**The lattice parameter a and band gap of crystals of space group P3m1 that contain antimony**

For 9 crystals of space group P3m1 that contain antimony, the lattice parameter a and band gap were calculated with PBEsol+D3 using SIESTA and are given below. The mean atomic mass requires no calculation, as the formula determines it.

| crystal | a (Å) | mean atomic mass (u) | band gap (eV) |
|---|---|---|---|
| Al2InSb3 | 4.43 | 89.01 | 0.8 |
| AlGa2Sb3 | 4.33 | 88.62 | 0.4 |
| Al2SbP | 4.09 | 51.67 | 0.3 |
| GaAlSb2 | 4.33 | 85.06 | 0.2 |
| In2SbAs | 4.44 | 106.58 | 0.0 |
| GaInSb2 | 4.45 | 107.02 | 0.0 |
| Al6SbAs3N2 | 3.75 | 44.70 | 0.0 |
| Ga2SbAs | 4.16 | 84.03 | 0.0 |
| Ga6SbAs3N2 | 3.78 | 66.07 | 0.0 |

In most cases, the lattice parameter a is larger where the mean atomic mass is higher. The trend does not hold for Ga6SbAs3N2 and Al2SbP. Although the mean atomic mass of Ga6SbAs3N2 is higher (66.07 u versus 51.67 u), its lattice parameter a, 3.78 Å, is smaller than that of Al2SbP, 4.09 Å. The lattice parameter a spans from 3.75 Å for Al6SbAs3N2 to 4.45 Å for GaInSb2.